**Density of states near the Fermi level and Fermi velocity for a set of crystals that contain nickel**

Using Elk with LDA+SOC, I obtained density of states near the Fermi level and Fermi velocity for 10 crystals that contain nickel. These are listed in the table. The geometries had been relaxed with PBEsol before I ran these calculations. I did not calculate the mean atomic mass. It is taken from the formula of each crystal.

```
crystal  structure  DOS within 0.2 eV of the Fermi level (states/eV per atom)  mean atomic mass (u)  mean Fermi velocity (×10⁵ m/s)
TaGaNi2    Heusler                                                       0.56                 92.01                            3.58
HfGaNi2    Heusler                                                       0.69                 91.40                            3.49
ZrNi     CsCl type                                                       1.12                 74.96                            4.44
ZnNi     CsCl type                                                       0.57                 62.04                            4.61
TiGaNi2    Heusler                                                       0.83                 58.74                            2.82
MnNi     CsCl type                                                       0.86                 56.82                            2.76
TiNi     CsCl type                                                       1.38                 53.28                            3.45
AlNi     CsCl type                                                       0.41                 42.84                            7.14
NiSi2     fluorite                                                       0.29                 38.29                            6.81
BeNi     CsCl type                                                       0.47                 33.85                            4.26
```

I find the highest density of states near the Fermi level for TiNi (1.38 states/eV per atom) and the lowest for NiSi2 (0.29 states/eV per atom). In most cases a higher density of states near the Fermi level goes along with a lower Fermi velocity. An exception is ZrNi: its density of states near the Fermi level (1.12 states/eV per atom) is higher than that of HfGaNi2 (0.69 states/eV per atom), yet its Fermi velocity (4.44 ×10⁵ m/s) is higher than that of HfGaNi2 (3.49 ×10⁵ m/s).